# The volume per atom and density of crystals that contain germanium

Calculations with PET-MAD-S 1.6 in UPET 0.3.1 supplied the volume per atom and density for the 13 crystals that contain germanium listed here.

| crystal | structure | volume per atom (Å³) | density (g/cm³) |
|---|---|---|---|
| GeC3 | Imm2 | 8.6 | 5.3 |
| WGeO4 | Cmmm | 10.2 | 8.7 |
| Co8Si3Ge5 | R3 | 11.4 | 8.4 |
| Ti4Co7Ge6 | Im-3m | 12.9 | 7.9 |
| Si8GeC3 | Pm | 15.2 | 3.0 |
| Cu2GeS3 | Imm2 | 18.3 | 4.5 |
| CaPd2Ge2 | I4/mmm | 18.8 | 7.0 |
| Si3Ge3SnC | Cm | 19.4 | 4.6 |
| SiGe | R-3m | 21.4 | 3.9 |
| SiGePb4C2 | Pm | 24.8 | 8.0 |
| GePb3S4 | P4/mmm | 25.3 | 6.7 |
| Ge2Sn | P3m1 | 27.1 | 5.4 |
| GeSb2Te2Se2 | I-4m2 | 29.6 | 5.8 |

Knowing the volume per atom of one of these crystals says little about its density. The relation between these quantities is straightforward: density is the mean atomic mass over the volume per atom. For mass in u and volume in Å³, the conversion to g/cm³ requires a factor of 1.6605. Among these crystals, WGeO4 has the highest density, at 8.7 g/cm³, and Si8GeC3 the lowest, at 3.0 g/cm³.